We report the elastic constant C12, maximum zone-centre phonon frequency without LO shift, transverse speed of sound and Young's modulus of 8 crystals that contain indium. All values were computed with PBEsol in the unnamed code.

```
crystal    structure  C12 (GPa)  max. phonon at Γ, no LO shift (cm⁻¹)  transverse speed of sound (km/s)  Young's modulus (GPa)
In2GeTe        I-42d      34.22                                 238.2                              1.86                     50
In2Ni3Sb      P6/mmm     118.92                                 255.5                              2.35                    128
NaInS2         I-42d      28.27                                 326.6                              1.66                     24
Mg2InCuS4      I-42m      59.27                                 352.5                              2.50                     58
GaInS3      P6_3/mmc      81.66                                 369.1                              2.47                     73
GaIn4N5         R-3m     154.72                                 559.4                              3.23                    226
Ti2InB      P6_3/mmc      76.65                                 603.6                              3.52                    178
Ba2InSbO6     P4/mmm      82.67                                 677.7                              3.35                    198
```

- We observe a positive trend between the maximum zone-centre phonon frequency without LO shift and the transverse speed of sound. Exceptions may occur.
- NaInS2 and In2GeTe run against this trend. NaInS2 has the higher maximum zone-centre phonon frequency without LO shift (326.6 cm⁻¹ against 238.2 cm⁻¹). Yet its transverse speed of sound is lower (1.66 km/s against 1.86 km/s).
- For the 3 crystals that contain sulfur, the transverse speed of sound averages 2.21 km/s. For the others, it averages 2.86 km/s.